Table of outward shift of the neighbours, defect formation energy and maximum shift of a host atom: point defects in crystals that contain phosphorus

We calculated outward shift of the neighbours, defect formation energy and maximum shift of a host atom for 10 point defects in crystals that contain phosphorus with PET-OMat-S+D3(BJ), running UPET. The values follow.

```
crystal        crystal structure                                                      defect  mean outward shift of neighbours (Å)  defect formation energy (eV)  max. shift of a host atom (Å)
Al2GaIn2P5                 I-4m2                  P vacancy (next to 4 Al), cell of 29 atoms                                −0.166                         3.975                            0.2
AlIn4As4P                    R3m                  In vacancy (site 3 of 4), cell of 29 atoms                                −0.274                         3.684                            0.5
InCuSn2P4                    I-4                  Sn vacancy (site 1 of 2), cell of 31 atoms                                −0.355                         3.579                            0.4
AlGa3P4                    P-43m                          P-on-Ga antisite, cell of 32 atoms                                −0.053                         2.542                            0.1
In2SbP                      P3m1                                 P vacancy, cell of 35 atoms                                −0.349                         1.681                            1.4
NiPS3                       C2/m                          P-on-Ni antisite, cell of 30 atoms                                 0.043                         1.220                            0.1
Li4CdP2                     R-3m                         Li-on-Cd antisite, cell of 28 atoms                                −0.069                         0.330                            0.1
In2AsP                      P3m1                          As-on-P antisite, cell of 36 atoms                                 0.065                         0.025                            0.1
AlGa2In3As3P3               P31m  P-on-As antisite (next to 1 Al and 3 In), cell of 36 atoms                                −0.068                        −0.259                            0.1
AlGa2In3P6                  P3m1           Ga-on-In antisite (site 3 of 3), cell of 36 atoms                                −0.142                        −0.539                            0.2
```

- The As-on-P antisite in In2AsP has the largest outward shift of the neighbours in the table, 0.065 Å. The smallest belongs to the Sn vacancy in InCuSn2P4, with −0.355 Å.
- Crystals with a larger maximum shift of a host atom mostly have a smaller outward shift of the neighbours.
- The In vacancy in AlIn4As4P and the Sn vacancy in InCuSn2P4 go against this tendency. The maximum shift of a host atom of the In vacancy in AlIn4As4P is 0.5 Å and that of the Sn vacancy in InCuSn2P4 is 0.4 Å, but the outward shift of the neighbours of the In vacancy in AlIn4As4P, −0.274 Å, is larger than that of the Sn vacancy in InCuSn2P4, −0.355 Å.
- Mean outward shift of the neighbours: −0.184 Å for the 7 crystals that contain indium, −0.026 Å for the others.

Neutral defects only. Their energies are for atoms exchanged with the pure elements.